Films that contain titanium: work function and density of states near the Fermi level

This screening covers 7 films that contain titanium. For each crystal, the work function and density of states near the Fermi level were computed at the r2SCAN+rVV10 level using VASP. Structural relaxation was done separately, using r2SCAN.

```
crystal       crystal structure    film  work function (eV)  DOS within 0.2 eV of the Fermi level (states/eV per atom)
TiSi(100)                  Cmmm   7.2 Å                3.96                                                       0.60
TiMoN(110)               I4_1md   7.4 Å                3.57                                                       0.78
TiAl(100)                P4/nmm   9.8 Å                3.54                                                       0.88
TiTaRu2(110)             P4/mmm   8.7 Å                4.70                                                       0.61
TiVCN(110)               P4/mmm   6.2 Å                3.58                                                       0.65
TiH2(110)              fluorite  13.9 Å                3.22                                                       0.51
TiRu(110)             CsCl type  12.9 Å                4.62                                                       0.57
```

The data give no sign of a systematic connection between density of states near the Fermi level and work function. The density of states near the Fermi level of TiAl(100) is the highest in this set, at 0.88 states/eV per atom. At the other end, TiH2(110) has a density of states near the Fermi level of 0.51 states/eV per atom.